## Computed minimum direct gaps for crystals of three elements

Calculated minimum direct gaps for 6 crystals of three elements follow. Method: mBJ, program: VASP 6.6.1. Structures were relaxed beforehand with rVV10. Atomic masses were taken from the formulas. They are not calculation output.

| crystal | structure | minimum direct gap (eV) | mean atomic mass (u) |
|---|---|---|---|
| B2PN | P-6m2 | 0.408 | 17 |
| ZnSnS2 | Pm | 0.627 | 62 |
| Ge2SeS | Pmn2_1 | 1.645 | 64 |
| Ge3Sn5O8 | P4mm | 2.119 | 59 |
| Zn3GeO4 | R3m | 2.314 | 42 |
| GeSnO2 | P4/nmm | 2.615 | 56 |

Of all entries, GeSnO2 shows the largest minimum direct gap (2.615 eV) and B2PN the smallest (0.408 eV). Within these crystals, minimum direct gap says little about mean atomic mass. Mean minimum direct gap: 2.349 eV for the 3 crystals that contain oxygen, 0.893 eV for the rest.